# Calculated density of states near the Fermi level and surface energy of films that contain zirconium

We calculate density of states near the Fermi level and surface energy for 13 films that contain zirconium with r2SCAN, using VASP, and list them below.

```
crystal           crystal structure    film  DOS within 0.2 eV of the Fermi level (states/eV per atom)  surface energy (J/m²)
Zr2Rh(101)                   I4/mcm   4.2 Å                                                        1.1                    1.8
Zr2WSi2(100)                 P4/mbm   6.7 Å                                                        0.9                    2.7
Zr3Ru2MoSi3(010)               Amm2   5.9 Å                                                        0.8                    2.6
Zr2N(001)                    rutile   6.6 Å                                                        0.8                    2.3
ZrHfSn(10-10)                 P-62m  13.3 Å                                                        0.8                    1.9
ZrS(10-10)                NiAs type   8.7 Å                                                        0.8                    1.3
Zr2S(11-20)               CdI2 type  10.6 Å                                                        0.7                    1.8
Zr5Te4(110)                    I4/m  22.8 Å                                                        0.6                    0.5
ZrTiN2(010)                    C2/m   4.7 Å                                                        0.5                    2.9
ZrAl3(100)                   I4/mmm   8.0 Å                                                        0.5                    1.8
Zr2CS(11-20)               P6_3/mmc   5.1 Å                                                        0.5                    2.3
ZrNbC2(11-20)                  R-3m   9.6 Å                                                        0.4                    3.3
ZrTiCN(110)                  P4/mmm  11.2 Å                                                        0.4                    1.3
```

Sorted by surface energy, the crystals show no clear pattern in density of states near the Fermi level. Of all entries, ZrNbC2(11-20) has the highest surface energy, 3.3 J/m², and Zr5Te4(110) the lowest, 0.5 J/m².